Table: maximum zone-centre phonon frequency without LO shift and band gap of crystals with the rock-salt structure

The following 14 crystals with the rock-salt structure were calculated with MS2 in GPAW. The table gives their maximum zone-centre phonon frequency without LO shift and band gap.

| crystal | max. phonon at Γ, no LO shift (cm⁻¹) | band gap (eV) |
|---|---|---|
| TaP | 273.62 | 0.000 |
| TaC | 569.91 | 0.000 |
| HfN | 516.92 | 0.000 |
| TaSi | 371.23 | 0.000 |
| PbS | 61.04 | 0.397 |
| AgI | 63.69 | 0.794 |
| AgBr | 83.21 | 1.018 |
| TlCl | 74.18 | 2.402 |
| RbH | 436.76 | 3.455 |
| KH | 485.59 | 3.974 |
| RbBr | 86.10 | 4.958 |
| MgO | 398.64 | 5.176 |
| RbCl | 116.51 | 5.599 |
| NaCl | 174.50 | 5.964 |

Sorting by band gap does not produce any recognizable order in the maximum zone-centre phonon frequency without LO shift. Splitting the table, the 3 crystals that contain tantalum give a mean band gap of 0.000 eV and the others a mean of 3.067 eV.